**Calculated values of electron affinity, ionisation energy and band gap for films that contain nitrogen**

For 6 films that contain nitrogen, I calculated the electron affinity, ionisation energy and band gap with LAK as implemented in VASP. The results are collected in the following table. Prior to these calculations, the crystal structures were relaxed with LDA.

```
crystal         crystal structure                    film  electron affinity (eV)  ionisation energy (eV)  band gap (eV)
Si3N4(0001)                P6_3/m                   7.2 Å                    3.46                   5.941           2.48
LuYN2(110)                 P4/mmm                   4.7 Å                    2.04                   3.014           0.98
Al4As3N(10-10)                  –  14 Å, N at the surface                    3.21                   4.920           1.71
TaNO(001)                  P2_1/c                  10.1 Å                    4.92                   7.181           2.26
NaCNO(11-20)                  R3m                   5.2 Å                    1.33                   6.221           4.89
Sc2AlN3(001)                 Cmcm                   8.7 Å                    2.46                   3.764           1.30
```

Looking at the band gaps and ionisation energies together, a larger band gap is mostly accompanied by a higher ionisation energy. The tendency does not hold for Si3N4(0001) and TaNO(001). The band gap of Si3N4(0001) is larger (2.48 eV, against 2.26 eV for TaNO(001)). Its ionisation energy is lower (5.941 eV, against 7.181 eV). NaCNO(11-20) has the largest band gap in the table, at 4.89 eV, while the smallest band gap, 0.98 eV, belongs to LuYN2(110).